For 11 crystals of the CsCl type I ran RPBE calculations in VASP 6.6.1. The table gives the resulting product of resistivity and mean free path, Drude plasma energy and volume per atom. The mean atomic mass column comes straight from the formula.

| crystal | mean atomic mass (u) | resistivity × mean free path (×10⁻¹⁶ Ω m²) | Drude plasma energy (eV) | volume per atom (Å³) |
|---|---|---|---|---|
| AlCo | 43 | 17.5 | 3.893 | 11.85 |
| YZn | 77 | 11.7 | 4.146 | 23.76 |
| AlIr | 110 | 22.9 | 4.349 | 13.92 |
| LaZn | 102 | 12.5 | 4.404 | 27.69 |
| ZrRu | 96 | 18.0 | 4.533 | 17.80 |
| TiRu | 74 | 16.3 | 4.562 | 14.89 |
| ZrOs | 141 | 19.3 | 4.720 | 17.94 |
| AlRh | 65 | 17.4 | 4.780 | 13.76 |
| CoB | 35 | 11.4 | 4.949 | 7.75 |
| GaRu | 85 | 5.9 | 7.184 | 14.19 |
| AlRu | 64 | 5.7 | 7.590 | 13.76 |

The mean atomic mass and the volume per atom tend to rise together in this table. One exception: AlIr has a higher mean atomic mass than YZn, 110 u against 77 u, but its volume per atom is smaller, 13.92 Å³ against 23.76 Å³.